### Density, mean nearest-neighbour distance and formation energy of crystals that contain magnesium

For 11 crystals that contain magnesium, the table gives the density, mean nearest-neighbour distance and formation energy as calculated in MACE at the MACE-MPA-0+D3(BJ) level.

\begin{tabular}{lrrr}
\hline
crystal & density (g/cm³) & mean nearest-neighbour distance (Å) & formation energy (eV/atom) \\
\hline
MgZnSe2 (P-4m2) & 4.21 & 2.502 & -0.96 \\
Mg2CdSn5O8 (Pm) & 5.36 & 2.107 & -1.68 \\
MgZnO2 (Pna2\_1) & 4.23 & 1.971 & -2.22 \\
Mg4Te3Se (P3m1) & 3.71 & 2.694 & -0.91 \\
CaMg2Hg3O6 (C2/m) & 7.42 & 2.049 & -1.78 \\
MgZnS2 (P3m1) & 3.05 & 2.358 & -1.18 \\
Mg3Bi2 (P-3m1) & 5.93 & 2.956 & -0.19 \\
MgSnO3 (Cmcm) & 5.81 & 2.073 & -2.21 \\
Mg5Te3Se2 (Cm) & 3.67 & 2.631 & -0.98 \\
MgZnO2 (P-4m2) & 4.22 & 1.975 & -2.20 \\
Mg2SiGeO6 (Cc) & 3.82 & 1.756 & -2.71 \\
\hline
\end{tabular}

The mean nearest-neighbour distance ranges from 1.756 Å for Mg2SiGeO6 to 2.956 Å for Mg3Bi2. Crystals with a higher formation energy mostly have a larger mean nearest-neighbour distance as well. The tendency does not hold for MgZnSe2 and Mg5Te3Se2. Although MgZnSe2 has a higher formation energy (-0.96 eV/atom against -0.98 eV/atom), its mean nearest-neighbour distance of 2.502 Å is smaller than the 2.631 Å of Mg5Te3Se2.

Whether all of these crystals can be made is not shown by such calculations. Some exist only on paper.